Calculated band gap and mean nearest-neighbour distance of films with (11-20) faces that contain phosphorus

Listed here are 15 films with (11-20) faces that contain phosphorus together with their band gap and mean nearest-neighbour distance, as calculated in VASP 6.6.1 at the PBE level.

```
crystal            crystal structure    film  band gap (eV)  mean nearest-neighbour distance (Å)
BaMg2P2(11-20)                 P-3m1  13.2 Å           1.42                                2.709
AlInSbP(11-20)                   R3m   8.5 Å           0.92                                2.525
Al3GaSb2P2(11-20)                R3m   6.2 Å           0.19                                2.483
GaIn2As2P(11-20)                P3m1   4.2 Å           1.65                                2.482
Al5SbAs3P(11-20)                 R3m   8.2 Å           0.95                                2.452
Al4SbAs2P(11-20)                P3m1   8.2 Å           1.36                                2.440
AlGaSbP(11-20)                  P3m1   8.3 Å           1.18                                2.436
Zr2Co2SbP(11-20)                 R3m   6.3 Å           0.00                                2.427
MoP(11-20)                   WC type   8.1 Å           0.00                                2.420
Ga2In3AsP4(11-20)                R3m   4.1 Å           1.79                                2.414
Ga5As3P2(11-20)                  R3m   6.0 Å           0.42                                2.411
Al3As2P(11-20)                  P3m1   8.0 Å           1.23                                2.404
Al4InAs2P3(11-20)                R3m   6.0 Å           0.51                                2.395
Al4AsP3(11-20)                   R3m   9.8 Å           0.94                                2.368
Ga2PN(11-20)                    P3m1   3.6 Å           2.28                                1.960
```

With nearly identical mean nearest-neighbour distance (2.427 Å for Zr2Co2SbP(11-20), 2.404 Å for Al3As2P(11-20)), the two crystals still show a clear difference in band gap: 0.00 eV and 1.23 eV respectively. The mean nearest-neighbour distance and the band gap do not appear to be related in any consistent way here.